Germanium-doped crystals: distance to the site's neighbours and change in volume per atom

Here we have 16 germanium-doped crystals, and the table gives their distance to the site's neighbours and change in volume per atom as we calculate them with SevenNet-l3i5 in SevenNet.

| crystal | crystal structure | defect | mean distance to neighbours (Å) | change in volume (%) |
|---|---|---|---|---|
| AgSbO3 | Fd-3m | Ge-doped, cell of 40 atoms | 1.92 | −2.11 |
| PbAs2O6 | P-31m | Ge-doped, cell of 27 atoms | 1.92 | −1.86 |
| Al2SbP | P-4m2 | Ge-doped, cell of 32 atoms | 2.50 | −1.31 |
| YAlGaN3 | Cm | Ge-doped, cell of 36 atoms | 1.90 | −0.18 |
| Al4SbP3 | Cm | Ge-doped, cell of 32 atoms | 2.46 | 0.05 |
| AlFeCo2 | Heusler | Ge-doped, cell of 32 atoms | 2.48 | 0.20 |
| Al3InAs4 | I4/mmm | Ge-doped, cell of 32 atoms | 2.71 | 0.27 |
| Si | diamond | Ge-doped, cell of 54 atoms | 2.41 | 0.28 |
| TiTaSi4 | F222 | Ge-doped, cell of 36 atoms | 2.88 | 0.38 |
| TiSi | Pnma | Ge-doped, cell of 32 atoms | 2.61 | 0.54 |
| Nb3AsP2 | C2 | Ge-doped, cell of 36 atoms | 2.61 | 0.57 |
| AlIn3N4 | P-43m | Ge-doped, cell of 32 atoms | 1.92 | 0.59 |
| ZrHfSi2 | Amm2 | Ge-doped, cell of 24 atoms | 2.76 | 0.73 |
| Y2Si3N4O3 | P-42_1m | Ge-doped, cell of 48 atoms | 1.84 | 0.97 |
| MgSiO3 | Cmcm | Ge-doped, cell of 30 atoms | 1.91 | 2.45 |
| GaBO3 | R-3c | Ge-doped, cell of 40 atoms | 1.77 | 4.10 |

If we scan the distance to the site's neighbours column, Ge-doped TiTaSi4 comes out on top and Ge-doped GaBO3 ends up at the bottom. If we plot change in volume per atom against distance to the site's neighbours for these crystals, we get no clear pattern. The 5 crystals that contain oxygen have a mean distance to the site's neighbours of 1.87 Å, and the others have one of 2.48 Å.